### Numerical experiment: mean nearest-neighbour distance and density of states near the Fermi level of crystals of space group Pmm2

For each of 13 crystals of space group Pmm2, the mean nearest-neighbour distance and density of states near the Fermi level were calculated with r2SCAN in VASP and entered in the table below.

| crystal | mean nearest-neighbour distance (Å) | DOS within 0.2 eV of the Fermi level (states/eV per atom) |
|---|---|---|
| Ni6Ag2BiSb | 2.465 | 0.71 |
| Pt2WMo | 2.737 | 0.62 |
| ZrWMo2Si4 | 2.535 | 0.46 |
| ZrTiW2Si4 | 2.577 | 0.42 |
| CoCuAgSn | 2.626 | 0.38 |
| AlCuAg2 | 2.713 | 0.30 |
| InCuAg2 | 2.823 | 0.29 |
| Al4Ni2CuIr | 2.488 | 0.27 |
| BaPbNCl | 2.615 | 0.25 |
| Ge5Pb3 | 2.605 | 0.17 |
| TaNbAs2 | 2.623 | 0.16 |
| HgSnTeS | 2.746 | 0.16 |
| TaNbN2 | 2.220 | 0.04 |

Ni6Ag2BiSb shows the highest density of states near the Fermi level in the table (0.71 states/eV per atom), TaNbN2 the lowest (0.04 states/eV per atom). No clear relation between the mean nearest-neighbour distance and the density of states near the Fermi level appears in this table. Averaged over the 3 crystals that contain tungsten, the density of states near the Fermi level is 0.50 states/eV per atom, against 0.27 states/eV per atom for the others.